Using MACE-MPA-0 in MACE 0.3.16, we calculated the surface energy and mean nearest-neighbour distance of 13 films with (010) faces that contain antimony, and the results are listed below.

| crystal | crystal structure | film | surface energy (J/m²) | mean nearest-neighbour distance (Å) |
|---|---|---|---|---|
| FeSb2(010) | Pnnm | 12.9 Å | 0.88 | 2.54 |
| In2Ni3Sb2(010) | Cm | 10.2 Å | 0.86 | 2.57 |
| NiSb2(010) | Pnnm | 9.4 Å | 0.60 | 2.53 |
| Ga3SbAs2(010) | Imm2 | 18.6 Å | 0.56 | 2.51 |
| Ga3InSbAs3(010) | Cm | 8.3 Å | 0.44 | 2.52 |
| Al2GaInSb4(010) | Cm | 6.6 Å | 0.44 | 2.68 |
| AlGaInSb3(010) | Imm2 | 6.7 Å | 0.43 | 2.70 |
| AlIn2Sb2P(010) | Imm2 | 4.4 Å | 0.40 | 2.61 |
| CdSb(010) | Pbca | 12.4 Å | 0.31 | 2.83 |
| GaAlSb2(010) | Cm | 11.0 Å | 0.25 | 2.79 |
| Sb4Te3Se3(010) | C2/m | 8.3 Å | 0.18 | 2.71 |
| Ge2BiSbTe5(010) | Cm | 6.2 Å | 0.08 | 2.83 |
| Ge2Sb2Te5(010) | Cm | 12.2 Å | 0.07 | 2.82 |

There is a general tendency for the mean nearest-neighbour distance to be smaller in crystals whose surface energy is higher. Exceptions exist. Take FeSb2(010): its surface energy, 0.88 J/m², is higher than that of Ga3SbAs2(010), 0.56 J/m². Yet its mean nearest-neighbour distance, 2.54 Å, is larger than that of Ga3SbAs2(010), 2.51 Å. The same happens with In2Ni3Sb2(010) and Ga3InSbAs3(010): In2Ni3Sb2(010) has a higher surface energy than Ga3InSbAs3(010) (0.86 J/m² vs. 0.44 J/m²) but a larger mean nearest-neighbour distance (2.57 Å vs. 2.52 Å). Of the crystals listed, 3 contain tellurium. Their mean surface energy is 0.11 J/m², while the others have a mean of 0.52 J/m².